A table of maximum shift of a host atom, outward shift of the neighbours and density of states near the Fermi level for point defects in crystals that contain barium

For this table we took 9 point defects in crystals that contain barium and ran PBE calculations in Quantum ESPRESSO to get their maximum shift of a host atom, outward shift of the neighbours and density of states near the Fermi level.

```
crystal,crystal structure,defect,max. shift of a host atom (Å),mean outward shift of neighbours (Å),DOS within 0.4 eV of the Fermi level (states/eV per atom)
BaAlCdSi2,P3m1,"Cd vacancy, cell of 29 atoms",1.190,-1.069,0.353
BaAlGe,P-6m2,"Al vacancy, cell of 23 atoms",0.136,-0.100,0.552
BaTi2As2O,P4/mmm,"Ti-on-As antisite, cell of 24 atoms",0.226,-0.078,0.753
BaCd2Sb2,P-3m1,"Ba vacancy, cell of 29 atoms",0.080,-0.051,0.286
BaIn4Si3,P4/mmm,"In-on-Si antisite (8-fold site), cell of 32 atoms",0.115,0.114,0.473
BaHg,CsCl type,"Ba vacancy, cell of 31 atoms",0.171,0.135,0.849
Ba3Ti2TaO9,P4/mmm,"O vacancy (site 4 of 4), cell of 29 atoms",0.189,0.189,0.329
BaSrNb2O6,P4/mmm,"Ba-on-Nb antisite, cell of 30 atoms",0.938,0.279,0.199
Ba3C,P6_3/mcm,"Ba vacancy, cell of 23 atoms",0.435,0.366,0.895
```

The outward shifts of the neighbours and maximum shifts of a host atom in the table did not line up in any clear way. The Ba vacancy in Ba3C stood out with the largest outward shift of the neighbours of the set, 0.366 Å, and the Cd vacancy in BaAlCdSi2 with the smallest outward shift of the neighbours, -1.069 Å.